Data for films with (10-10) faces: minimum direct gap and ionisation energy

This table holds calculated minimum direct gap and ionisation energy for 8 films with (10-10) faces. I ran the calculations in GPAW at the HSE06@PBE level. All calculations start from structures that I relaxed earlier with PBE.

```
crystal          crystal structure                     film  minimum direct gap (eV)  ionisation energy (eV)
InP(10-10)                wurtzite                    3.6 Å                    2.328                   5.736
ZnTe(10-10)                      –  11 Å, Te at the surface                    2.371                   5.713
ZnO(10-10)                       –  11 Å, Zn at the surface                    2.506                   7.351
BP(10-10)                 wurtzite                    5.5 Å                    2.531                   5.911
MgCd2Se3(10-10)             P6_3mc                    3.8 Å                    2.836                   6.322
MgTe(10-10)                      –  12 Å, Te at the surface                    3.187                   6.308
Mg3Te2Se(10-10)                  –  12 Å, Se at the surface                    3.205                   6.320
SiC(10-10)                  P6_3mc         10.7 Å, H-capped                    3.567                   5.586
```

No crystal here has a minimum direct gap above that of SiC(10-10) (3.567 eV) or below that of InP(10-10) (2.328 eV). I see no clear relation between the ionisation energy and the minimum direct gap in this table. Separating out the 3 crystals that contain magnesium gives a mean minimum direct gap of 3.076 eV for them and 2.661 eV for the rest.